For each of 8 point defects in crystals that contain carbon, the table shows the density of states near the Fermi level, change in volume per atom and distance to the site's neighbours. These are calculated values (r2SCAN+D3(BJ), the unnamed code).

```
crystal,crystal structure,defect,DOS within 0.4 eV of the Fermi level (states/eV per atom),change in volume (%),mean distance to neighbours (Å)
Si2GeC,Pmn2_1,25% B,0.06,2.33,2.0013
ThB2C,R-3m,"O-doped, cell of 24 atoms",0.26,1.83,1.4681
Hf2Ti3CN4,R-3m,25% B,0.34,3.73,2.2807
Sc2C,CdI2 type,25% Ge,0.81,10.38,2.5608
Ti2GaC,P6_3/mmc,25% Si,0.50,4.68,2.6780
HfTa2C3,I4/mmm,"B-doped, cell of 30 atoms",0.28,0.59,2.2682
Ga2Mo2C,P6_3/mmc,25% V,0.44,-2.91,2.0161
Re2C,P6_3/mmc,"S-doped, cell of 24 atoms",0.26,2.70,2.2567
```

The distance to the site's neighbours is largest for Ti2GaC with 25% Si (2.6780 Å) and smallest for O-doped ThB2C (1.4681 Å). There is a clear tendency here. Where the distance to the site's neighbours is larger, the density of states near the Fermi level is usually higher too. B-doped HfTa2C3 and Ga2Mo2C with 25% V go against this. B-doped HfTa2C3 has the larger distance to the site's neighbours (2.2682 Å against 2.0161 Å), yet its density of states near the Fermi level is lower (0.28 states/eV per atom against 0.44 states/eV per atom). Compare Si2GeC with 25% B and Ga2Mo2C with 25% V. Their distance to the site's neighbours is nearly equal, 2.0013 Å and 2.0161 Å, while their density of states near the Fermi level clearly differs, 0.06 states/eV per atom and 0.44 states/eV per atom.